For 11 crystals that contain zirconium, the table shows density of states near the Fermi level and mean nearest-neighbour distance. These are results of PBEsol calculations run in GPAW 26.7.0. Unlike the other columns, mean atomic mass follows from the formula alone.

| crystal | DOS within 0.2 eV of the Fermi level (states/eV per atom) | mean atomic mass (u) | mean nearest-neighbour distance (Å) |
|---|---|---|---|
| Zr4CN2 (I4/mmm) | 0.5 | 58 | 2.250 |
| Zr2CoCu (Pm) | 0.9 | 76 | 2.627 |
| Sr3Zr3Co2Ni2 (Cm) | 1.0 | 77 | 2.577 |
| ZrO (rock salt) | 0.4 | 54 | 2.264 |
| Zr3TaSi3Ge (Pmm2) | 0.5 | 76 | 2.670 |
| Zr3Al3PdIr2 (P-62m) | 0.5 | 94 | 2.656 |
| ZrTi2VSi4 (Pmm2) | 0.6 | 44 | 2.560 |
| Zr2HfTiSi4 (Pmm2) | 0.4 | 65 | 2.663 |
| ZrTa3Si4 (Pmm2) | 0.4 | 93 | 2.648 |
| BaZrPb6 (P4/mmm) | 0.7 | 184 | 3.328 |
| ZrCuSn2 (P4/nmm) | 0.5 | 98 | 2.783 |

A higher mean atomic mass tends to go with a larger mean nearest-neighbour distance, though not in every case. Sr3Zr3Co2Ni2 and Zr2HfTiSi4 are an exception. The mean atomic mass of Sr3Zr3Co2Ni2, 77 u, exceeds that of Zr2HfTiSi4, 65 u, yet the mean nearest-neighbour distance of Sr3Zr3Co2Ni2 is smaller: 2.577 Å against 2.663 Å. At the top of the range in mean nearest-neighbour distance stands BaZrPb6, with 3.328 Å. At the bottom stands Zr4CN2, with 2.250 Å.